Table of elastic constant C11 and bulk modulus, crystals that contain strontium

Calculated elastic constant C11 and bulk modulus for 11 crystals that contain strontium follow. Method: MACE-MPA-0, program: MACE. Mean atomic mass follows directly from composition and needs no calculation.

```
crystal,C11 (GPa),mean atomic mass (u),bulk modulus (GPa)
Sr2HfGeO6 (Fm-3m),297.7,52,165.3
Ba2SrHf3O9 (P4/mmm),311.4,69,160.9
Sr2HfSnO6 (P4/m),240.3,57,144.8
Sr2MgMoO6 (Fm-3m),223.2,39,131.4
SrCaVO4 (I4mm),177.1,35,126.2
SrTiN2 (P4/nmm),152.3,41,113.5
Sr2Li2Mg2O5 (P-3m1),157.6,29,99.8
SrC2 (I4/mmm),102.2,37,63.0
SrGeS3 (R32),65.1,51,52.4
SrSnPb (P6_3/mmc),42.9,138,30.5
KSr2AsCl2 (P-6m2),44.4,60,22.2
```

At the top of the bulk modulus range is Sr2HfGeO6 with 165.3 GPa. At the bottom is KSr2AsCl2 with 22.2 GPa. In most pairs of crystals, the one with the higher elastic constant C11 also has the higher bulk modulus. Compare Ba2SrHf3O9 and Sr2HfGeO6: elastic constant C11 is 311.4 GPa and 297.7 GPa, bulk modulus is 160.9 GPa and 165.3 GPa. So Ba2SrHf3O9 has the higher elastic constant C11 but the lower bulk modulus. The 6 crystals that contain oxygen have a mean bulk modulus of 138.1 GPa. The others average 56.3 GPa.